Crystals of space group C222 that contain phosphorus: lattice parameter b and lattice parameter a

The table covers 8 crystals of space group C222 that contain phosphorus. Its columns give the lattice parameter b and lattice parameter a, as calculated with LDA in CP2K.

```
crystal         b (Å)   a (Å)
Al4Ga2As4PN   15.9059  5.3896
Ga6AsP5       16.3085  5.4393
Al6AsP5       16.3808  5.4628
Al5InP6       16.4701  5.4946
Al6SbAs4P     16.9958  5.6777
AlGaIn4As2P4  17.3455  5.7538
In6AsP5       17.6126  5.8750
In6SbAsP4     17.9288  5.9767
```

- The lattice parameter b ranges from 15.9059 Å for Al4Ga2As4PN to 17.9288 Å for In6SbAsP4.
- In this table, ranking by lattice parameter b gives exactly the order found by ranking by lattice parameter a.
- Averaged over the 4 crystals that contain indium, the lattice parameter b is 17.3392 Å. Averaged over the others, it is 16.3977 Å.